# Results for crystals that contain nitrogen: volume per atom and density

We consider 6 crystals that contain nitrogen. Their volume per atom and density were computed in Quantum ESPRESSO 7.5 at the PBEsol level and are listed below. One column differs in kind. The mean atomic mass follows from the formula and is not a calculated result.

```
crystal      structure  mean atomic mass (u)  volume per atom (Å³)  density (g/cm³)
In5SbP2N2          R3m                  78.6                 22.53            5.791
ZrNb4VN6          P3m1                  49.8                 10.35            7.989
Y2Sc3Al2N7         R3m                  33.2                 11.23            4.907
Nb4Cr4CN3         Amm2                  52.8                 10.99            7.979
Ca3VN3            Cmcm                  30.5                 15.49            3.264
Al3Ga3As2N4       P3m1                  41.3                 14.19            4.838
```

Among these crystals, the density of ZrNb4VN6 is highest, namely 7.989 g/cm³. That of Ca3VN3 is lowest, namely 3.264 g/cm³. On the whole, the density is higher where the mean atomic mass is higher. This is a tendency, not a law. In5SbP2N2 is an exception. Its mean atomic mass is higher than that of ZrNb4VN6 (78.6 u against 49.8 u). Yet its density, 5.791 g/cm³, is lower than that of ZrNb4VN6, 7.989 g/cm³. For In5SbP2N2, the volume per atom is 22.53 Å³. For ZrNb4VN6, it is 10.35 Å³. This difference outweighs the heavier atoms of In5SbP2N2. As a result, In5SbP2N2 is the less dense crystal.